Calculated formation energy and volume per atom of crystals of space group P-3m1

Calculations with vdW-DF-cx, run in SIESTA, supply the formation energy and volume per atom of the 9 crystals of space group P-3m1 in the table.

<table>
<tr><th>crystal</th><th>formation energy (eV/atom)</th><th>volume per atom (Å³)</th></tr>
<tr><td>In2TeSe</td><td>-0.377</td><td>32.54</td></tr>
<tr><td>Hf3Se2S4</td><td>-1.678</td><td>22.61</td></tr>
<tr><td>Li3In2</td><td>-0.164</td><td>20.69</td></tr>
<tr><td>Hf2TiS6</td><td>-1.732</td><td>20.64</td></tr>
<tr><td>Rb3Cr2AgO8</td><td>-2.004</td><td>17.05</td></tr>
<tr><td>InCu2</td><td>0.295</td><td>15.50</td></tr>
<tr><td>Co2NiGe6</td><td>-0.124</td><td>15.22</td></tr>
<tr><td>Cu2Rh</td><td>0.049</td><td>12.38</td></tr>
<tr><td>ZrTi2N3</td><td>-2.205</td><td>10.25</td></tr>
</table>

The volume per atom varies from crystal to crystal without any evident link to the formation energy. The 3 crystals that contain indium have a mean volume per atom of 22.91 Å³, the others one of 16.36 Å³. In2TeSe has the largest volume per atom in the table, 32.54 Å³, and ZrTi2N3 the smallest, 10.25 Å³.